Here are 10 crystals of three elements. The maximum atomic spin moment, volume per atom, density and formation energy in each row come from PBEsol calculations run in the unnamed plane-wave code.

```
crystal    structure  max. spin moment of an atom (μB)  volume per atom (Å³)  density (g/cm³)  formation energy (eV/atom)
Mn4Fe5Pt      P4/mmm                              2.08                11.172             10.3                       0.071
Ti5VO10         Amm2                              1.53                11.284              4.1                      -2.925
Co5CuSn2        Pmm2                              1.18                12.551              9.9                       0.067
Nb2Co7Mo4        R3m                              0.62                12.572             10.0                      -0.128
FeSbO3          P4mm                              3.42                12.806              5.9                      -1.156
Mn5Fe3Pt8       Amm2                              3.61                13.961             14.9                      -0.200
LaTbFe4        F-43m                              5.73                15.382              9.4                       0.008
CdMoF6           R-3                              1.23                15.400              4.3                      -2.300
CoRu5Sn6        C2/m                              1.14                18.913              9.3                      -0.027
ThErAu2         Pmma                              2.50                24.395             13.5                      -0.758
```

The maximum atomic spin moment ranges from 0.62 μB for Nb2Co7Mo4 up to 5.73 μB for LaTbFe4. Knowing the maximum atomic spin moment of a crystal in this table tells us little about its density. If we group by whether the crystals contain iron, the 4 that do average 3.71 μB in maximum atomic spin moment, and the others 1.37 μB.